How point defects in crystals that contain aluminium compare: defect formation energy, density of states near the Fermi level and outward shift of the neighbours

This table covers 12 point defects in crystals that contain aluminium. Its columns show the defect formation energy, density of states near the Fermi level and outward shift of the neighbours. Each value is the result of a calculation with PBEsol, done in the unnamed plane-wave code.

```
crystal,crystal structure,defect,defect formation energy (eV),DOS within 0.4 eV of the Fermi level (states/eV per atom),mean outward shift of neighbours (Å)
Nb6AlGa,Pm-3,"Al-on-Nb antisite, cell of 32 atoms",-0.457,1.032,0.02
Sc3AlCu2,P4/mmm,"Al-on-Cu antisite, cell of 24 atoms",-0.235,0.739,0.06
AlCoAg,I4mm,"Ag vacancy, cell of 26 atoms",1.324,0.664,-0.02
TiTaAl3Ag3,Pmm2,"Al-on-Ti antisite, cell of 32 atoms",-0.186,0.639,-0.01
TiNbAl2Ru4,R-3m,"Ru-on-Al antisite, cell of 32 atoms",2.499,0.417,-0.01
Al2CoAg,P4/mmm,"Ag vacancy, cell of 31 atoms",0.595,0.391,-0.04
AlGa,Pm,"Ga vacancy (next to 5 Al and 7 Ga), cell of 31 atoms",0.325,0.371,-0.08
Ti4Al2WC3,R3m,"Al-on-W antisite, cell of 40 atoms",1.222,0.357,-0.01
Al2Cu,Cmcm,"Al vacancy (next to 8 Al and 4 Cu), cell of 35 atoms",0.535,0.341,-0.06
Al6CoNiCu2,P3m1,"Al vacancy (next to 3 Cu and 3 Ni), cell of 29 atoms",2.346,0.305,-0.07
Sr4AlMoO8,Cmmm,"O vacancy (next to 1 Mo), cell of 27 atoms",5.870,0.289,0.00
Al5GaAs3N3,P3m1,"N vacancy (site 2 of 3), cell of 47 atoms",2.965,0.166,-0.10
```

In most cases, the crystal with the higher defect formation energy has the lower density of states near the Fermi level. Not every crystal fits. The Ag vacancy in AlCoAg has a higher defect formation energy than the Ga vacancy in AlGa, 1.324 eV against 0.325 eV. Yet its density of states near the Fermi level is higher, 0.664 states/eV per atom against 0.371 states/eV per atom.

The Ru-on-Al antisite in TiNbAl2Ru4 breaks the pattern too when set beside the Al vacancy in Al2Cu. It has the higher defect formation energy of the two, 2.499 eV against 0.535 eV. Its density of states near the Fermi level of 0.417 states/eV per atom is still higher than the 0.341 states/eV per atom found for the Al vacancy in Al2Cu. At the top for density of states near the Fermi level stands the Al-on-Nb antisite in Nb6AlGa, with 1.032 states/eV per atom. At the bottom stands the N vacancy in Al5GaAs3N3, with 0.166 states/eV per atom. The defects are neutral. Their energies are for atoms exchanged with the pure elements.